### Table: ionisation energy, electron affinity and band gap of films that contain chlorine

Here we look at 6 films that contain chlorine. For each one the table gives ionisation energy, electron affinity and band gap, calculated with r2SCAN+D3(BJ) using GPAW. Before these calculations, each structure had been relaxed with PBEsol.

```
crystal         crystal structure    film  ionisation energy (eV)  electron affinity (eV)  band gap (eV)
CsCl(001)               rock salt   6.9 Å                    6.07                    0.62            5.4
KCl(001)                rock salt  18.7 Å                    6.56                    0.73            5.8
Na2BrCl(110)               P4/mmm  14.4 Å                    6.86                    1.39            5.5
NaCl(110)               rock salt   9.9 Å                    6.52                    1.40            5.1
Cd2AsCl(11-20)               P3m1   4.4 Å                    5.74                    3.63            2.1
CuCl(110)             zinc blende   7.5 Å                    5.40                    3.65            1.8
```

Sorting the rows by band gap reveals a pattern. Crystals whose band gap is larger tend to have an ionisation energy that is higher, though not in every case. Not every pair fits. Compare CsCl(001) (band gap 5.4 eV, ionisation energy 6.07 eV) with NaCl(110) (band gap 5.1 eV, ionisation energy 6.52 eV). The band gap is larger for CsCl(001), and yet the ionisation energy is lower.